Crystals that contain selenium: minimum direct gaps

This table gives calculated minimum direct gaps of 9 crystals that contain selenium. The calculations were done with PBE in ABINIT 10.8.3. The calculations start from structures that had already been relaxed with LDA. Mean atomic mass follows from the formula alone and is not a result of the calculations.

| crystal | mean atomic mass (u) | minimum direct gap (eV) |
|---|---|---|
| ScInSe3 (P6_3/mmc) | 79 | 0.271 |
| Cd2TeSe (P3m1) | 108 | 0.352 |
| HgPbTeSe (P3m1) | 154 | 0.450 |
| Zn6TeSe3S2 (P3m1) | 68 | 0.510 |
| Zn2TeSe (P3m1) | 84 | 0.678 |
| SnPbTeSe (P3m1) | 133 | 0.933 |
| Mg6TeSe3S2 (P3m1) | 48 | 1.643 |
| Na2Se (antifluorite) | 42 | 2.254 |
| Li2Se (antifluorite) | 31 | 3.701 |

- No crystal in the table exceeds the minimum direct gap of Li2Se, 3.701 eV, and none falls below that of ScInSe3, 0.271 eV.
- Crystals with higher mean atomic masses mostly have smaller minimum direct gaps.
- Compare SnPbTeSe and ScInSe3. With 133 u, the mean atomic mass of SnPbTeSe is higher than the 79 u of ScInSe3, yet its minimum direct gap, 0.933 eV, is larger than 0.271 eV.
- Splitting the table by whether the crystals contain tellurium gives a mean minimum direct gap of 0.761 eV for those 6 and 2.075 eV for the others.